### Band gap and electron affinity computed for films with (001) faces

The table lists 14 films with (001) faces with their band gap and electron affinity. Every value comes from my optB88-vdW calculations in SIESTA 5.4.2.

```
crystal         crystal structure                     film  band gap (eV)  electron affinity (eV)
ZrO2(001)                I4_1/amd                    5.3 Å          3.403                     2.5
RbBH4(001)                      –   10 Å, H at the surface          5.996                     0.7
Ba2SrS3(001)                    –   9 Å, Ba at the surface          2.062                     1.1
CaCl2(001)                   Pnnm                    8.2 Å          5.398                     1.8
BaSrPdO3(001)                   –  13 Å, Ba at the surface          0.181                     1.9
SrPb2S3(001)                    –   9 Å, Pb at the surface          0.954                     3.4
Rb3B3H8F4(001)                  –   10 Å, F at the surface          5.759                     0.8
KH(001)                 rock salt                   22.4 Å          3.506                     0.3
SrCaPdO3(001)                   –  13 Å, Ca at the surface          0.508                     3.1
SrCa2S3(001)                    –   9 Å, Ca at the surface          2.597                     2.3
Sr2PdO3(001)                    –  13 Å, Sr at the surface          0.252                     2.5
KHgSe(001)                      –    7 Å, K at the surface          1.129                     2.3
CsHgSe(001)                     –   7 Å, Cs at the surface          1.256                     1.1
RbHgSe(001)                     –   7 Å, Rb at the surface          1.172                     1.7
```

As far as I can see, electron affinity tends to drop as band gap rises in this set. An exception I noticed is ZrO2(001): its band gap of 3.403 eV is above the 1.172 eV of RbHgSe(001), but its electron affinity, 2.5 eV, is larger than the 1.7 eV I get for RbHgSe(001). I averaged the electron affinity separately: 0.6 eV for the 3 crystals that contain hydrogen, and 2.2 eV for the rest.